# Computed density and volume per atom for crystals that contain gallium

The table lists the density and volume per atom of 15 crystals that contain gallium, calculated with r2SCAN in the unnamed code. The mean atomic mass is not a calculated result but follows from the chemical formula.

```
crystal,structure,density (g/cm³),mean atomic mass (u),volume per atom (Å³)
Ga4Sb3As,P-43m,5.5,89.9,27.3
GaIn3As4,Amm2,5.5,89.2,27.0
Ga4Sb3P,Pmm2,5.3,84.4,26.5
Ga2SbAs,I-42d,5.4,84.0,25.6
Ga3Se,Cu3Au type,5.7,72.0,20.9
La3GaN4,Pm,5.9,67.8,19.0
Ga4As3P,I-42m,5.0,66.8,22.1
Ga3InP4,P-4m2,4.3,56.0,21.5
Ga4AsN3,Pm,6.0,49.5,13.8
Ga4PN3,Cm,5.5,44.0,13.4
GaN,P1,6.1,41.9,11.3
GaC,wurtzite,5.4,40.9,12.6
Ga3AlN4,Pm,5.4,36.5,11.1
AlGa2N3,I4/mmm,6.4,34.7,9.0
Al3GaO6,R3,4.7,24.7,8.8
```

Across the table, a larger volume per atom and a higher mean atomic mass generally occur together. Compared with Ga3Se, Ga4As3P has a larger volume per atom (22.1 Å³ versus 20.9 Å³) and yet a lower mean atomic mass (66.8 u versus 72.0 u). A mean volume per atom of 26.5 Å³ holds for the 3 crystals that contain antimony, compared with 15.9 Å³ for the remaining ones. The volume per atom is largest for Ga4Sb3As, at 27.3 Å³, and smallest for Al3GaO6, at 8.8 Å³.